Calculated electron affinity, minimum direct gap and ionisation energy of films that contain tellurium

Calculations with HSE06 in VASP 6.6.1 provide the electron affinity, minimum direct gap and ionisation energy of the 10 films that contain tellurium gathered in the table below. The geometries on which these values rest were obtained earlier by relaxation with PBEsol.

| crystal | crystal structure | film | electron affinity (eV) | minimum direct gap (eV) | ionisation energy (eV) |
|---|---|---|---|---|---|
| Mg4TeSe3(010) | Cm | 10.7 Å | 3.164 | 3.4 | 6.52 |
| ZnBe3Cd2Te3Se3(10-10) | P31m | 18.3 Å | 3.322 | 2.5 | 5.85 |
| MgHgTeSe(11-20) | R3m | 11.1 Å | 4.107 | 1.7 | 5.83 |
| HgZnTe2(11-20) | P3m1 | 8.9 Å | 3.622 | 2.0 | 5.67 |
| AlCuTe2(110) | I-42d | 6.4 Å | 4.908 | 0.9 | 5.66 |
| Ge2TeS(010) | Cm | 11.9 Å | 3.928 | 1.2 | 5.01 |
| CaTe(110) | rock salt | 20.0 Å | 2.649 | 2.1 | 4.76 |
| ZnTe(11-20) | P6_422 | 7.8 Å | 3.419 | 1.3 | 4.76 |
| Sn2TeS(010) | Cm | 8.5 Å | 3.627 | 1.2 | 4.75 |
| BaTe(110) | rock salt | 14.7 Å | 2.392 | 2.1 | 4.42 |

The electron affinity broadly moves against the minimum direct gap, so that crystals whose minimum direct gap is larger tend to have an electron affinity that is smaller. A departure from this tendency is seen for Mg4TeSe3(010) and BaTe(110). Of the two, Mg4TeSe3(010) has the larger minimum direct gap, 3.4 eV compared with 2.1 eV, whereas its electron affinity, 3.164 eV, is larger than the 2.392 eV of BaTe(110). Of the crystals listed, AlCuTe2(110) has the largest electron affinity, 4.908 eV, and BaTe(110) the smallest, at 2.392 eV.